# Screening crystals that contain gallium by minimum direct gaps

The table below lists the minimum direct gaps of 11 crystals that contain gallium, calculated with r2SCAN in GPAW. Before these calculations, all structures were relaxed with a different method, PBE. Mean atomic masses were not computed in this study but derived from the formulas.

```
crystal       structure  mean atomic mass (u)  minimum direct gap (eV)
AlGa2InAs4           Cm                 72.62                      0.6
Ga2BAs3            Imm2                 62.50                      0.9
GaCo4AuS8         F-43m                 54.21                      1.0
YAlGaN3            Imm2                 37.94                      1.8
AlGa2P3            C222                 43.23                      2.0
GaP         zinc blende                 50.35                      2.2
ScGaIn2O6         P-6m2                 44.03                      2.3
Al2GaInO6         P-6m2                 33.45                      2.4
AlGaO3              R-3                 28.94                      4.6
SrYGaO4            I4mm                 44.32                      4.8
CaLiGaF6          P-31c                 25.64                      7.2
```

Of all the crystals in the table, CaLiGaF6 has the largest minimum direct gap (7.2 eV) and AlGa2InAs4 has the smallest minimum direct gap (0.6 eV). On the whole, the higher the mean atomic mass, the smaller the minimum direct gap. SrYGaO4 goes against the trend when set beside YAlGaN3. Its mean atomic mass is higher, 44.32 u against 37.94 u, while its minimum direct gap is larger, 4.8 eV against 1.8 eV.